**Calculated density of states near the Fermi level and work function of films with (001) faces**

The density of states near the Fermi level and work function given here for 12 films with (001) faces are calculated values, obtained with rSCAN in GPAW. Prior to these calculations, the structures were relaxed with PBEsol.

```
crystal     crystal structure                     film  DOS within 0.2 eV of the Fermi level (states/eV per atom)  work function (eV)
YSc2(001)                   –   8 Å, Sc at the surface                                                       2.46                 2.9
ScSe(001)           rock salt                   13.5 Å                                                       0.56                 3.1
CaBi2(001)               Cmcm                   11.3 Å                                                       0.56                 3.9
In4Sn(001)                  –  13 Å, Sn at the surface                                                       0.34                 4.1
Ga(001)                  Cmce                    9.0 Å                                                       0.24                 4.3
ScP(001)            rock salt                   10.5 Å                                                       0.08                 4.5
TiSi2(001)               Cmcm                    7.1 Å                                                       0.42                 4.6
Ga2Cu(001)             P4/mmm                    5.8 Å                                                       0.47                 4.6
InAs(001)           rock salt                   16.9 Å                                                       0.57                 4.7
Co3Cu(001)                  –   8 Å, Cu at the surface                                                       0.87                 5.0
Au(001)                   fcc                    8.2 Å                                                       0.26                 5.1
Pd(001)                   fcc                   15.5 Å                                                       2.01                 5.2
```

With 5.2 eV, the work function of Pd(001) is the largest in the table. That of YSc2(001), 2.9 eV, is the smallest. The density of states near the Fermi level shows no clear dependence on the work function among these crystals. The 3 crystals that contain scandium have a mean work function of 3.5 eV, against 4.6 eV for the remaining ones.